These 12 crystals of space group Imm2 that contain silicon are listed with their density and volume per atom, which we calculated with MACE-MPA-0 in MACE 0.3.16.

| crystal | density (g/cm³) | volume per atom (Å³) |
|---|---|---|
| Zr2SiGeO8 | 5.115 | 11.123 |
| HfSi4C5 | 5.077 | 11.476 |
| Si3C2 | 2.959 | 12.153 |
| Si7Ge3C4 | 3.851 | 14.245 |
| HfNb2VSi8 | 5.986 | 14.793 |
| HfTaNb2Si8 | 7.027 | 15.162 |
| ZrSi2SnC2 | 5.115 | 15.698 |
| ScZr3Si4 | 5.084 | 17.597 |
| Si2SnPbC2 | 6.138 | 18.312 |
| Si4Ge4PbC | 4.926 | 20.971 |
| Si3Ge2Sn | 4.094 | 23.538 |
| La2InSi2Pb | 6.656 | 27.276 |

The highest density belongs to HfTaNb2Si8, at 7.027 g/cm³, and the lowest density to Si3C2, at 2.959 g/cm³. Knowing the volume per atom here tells you little about the density. To get the density, divide the mean atomic mass in u by the volume per atom in Å³, then multiply by 1.6605 to convert to g/cm³. Averaged over the 3 crystals that contain hafnium, the density is 6.030 g/cm³, against 4.882 g/cm³ for the rest.